## Data memo: maximum zone-centre phonon frequency without LO shift and Debye temperature of crystals of space group P4/mmm

This table collects maximum zone-centre phonon frequency without LO shift and Debye temperature for 13 crystals of space group P4/mmm, all obtained from PET-OMAD-S calculations in UPET.

| crystal | max. phonon at Γ, no LO shift (cm⁻¹) | elastic Debye temperature (K) |
|---|---|---|
| ZrHf3N4 | 533.36 | 514.1 |
| NbAl2Ru3 | 375.96 | 494.5 |
| HfTaCN | 606.46 | 483.1 |
| Nb2SiN | 508.72 | 481.2 |
| Sc5GaP6 | 323.62 | 450.9 |
| ZrHfGe2 | 251.86 | 307.4 |
| W2SiC | 494.45 | 303.8 |
| Cu2AgPd | 223.54 | 302.5 |
| ZnAgPt2 | 218.89 | 245.5 |
| Ge2Sn2TeSe3 | 148.43 | 221.8 |
| Sn2Pb2TeSe3 | 112.03 | 188.1 |
| Cs2YAgI6 | 171.18 | 112.0 |
| GaAuBi2 | 115.28 | 97.5 |

The extremes of maximum zone-centre phonon frequency without LO shift are 606.46 cm⁻¹ for HfTaCN and 112.03 cm⁻¹ for Sn2Pb2TeSe3. Sorting by maximum zone-centre phonon frequency without LO shift shows a tendency: a higher maximum zone-centre phonon frequency without LO shift is usually paired with a higher Debye temperature. Nb2SiN departs from the tendency relative to NbAl2Ru3: a higher maximum zone-centre phonon frequency without LO shift (508.72 cm⁻¹ against 375.96 cm⁻¹) with a lower Debye temperature (481.2 K against 494.5 K).